### Computed elastic constant C44, lattice parameter a and maximum zone-centre phonon frequency without LO shift across crystals of space group Pa-3

The table below lists the elastic constant C44, lattice parameter a and maximum zone-centre phonon frequency without LO shift of 10 crystals of space group Pa-3. I calculate all values with PET-OMat-S in UPET.

\begin{tabular}{lrrr}
\hline
crystal & C44 (GPa) & a (Å) & max. phonon at Γ, no LO shift (cm⁻¹) \\
\hline
GeO2 & 141 & 4.7677 & 657 \\
SnO2 & 101 & 5.1749 & 608 \\
RuS2 & 86 & 5.6503 & 416 \\
AlAs & 37 & 7.0219 & 339 \\
AlSb & 23 & 7.6028 & 290 \\
PtAs2 & 64 & 6.0626 & 278 \\
RuSe2 & 69 & 5.9968 & 267 \\
NiAs2 & 38 & 5.7888 & 265 \\
GaAs & 36 & 7.0541 & 235 \\
RuTe2 & 65 & 6.4537 & 219 \\
\hline
\end{tabular}

Of all the crystals here, GeO2 comes out with the highest elastic constant C44 (141 GPa), while AlSb has the lowest (23 GPa). As a rule, though not a strict one, a crystal with a higher elastic constant C44 has a smaller lattice parameter a. Against this tendency, RuTe2 has a higher elastic constant C44 than NiAs2 (65 GPa against 38 GPa) and yet a larger lattice parameter a (6.4537 Å against 5.7888 Å). With one element going down a group (RuS2 86 GPa, RuSe2 69 GPa, RuTe2 65 GPa), the elastic constant C44 falls step by step. The mean elastic constant C44 is 44 GPa among the crystals that contain arsenic (there are 4) and 81 GPa among the others.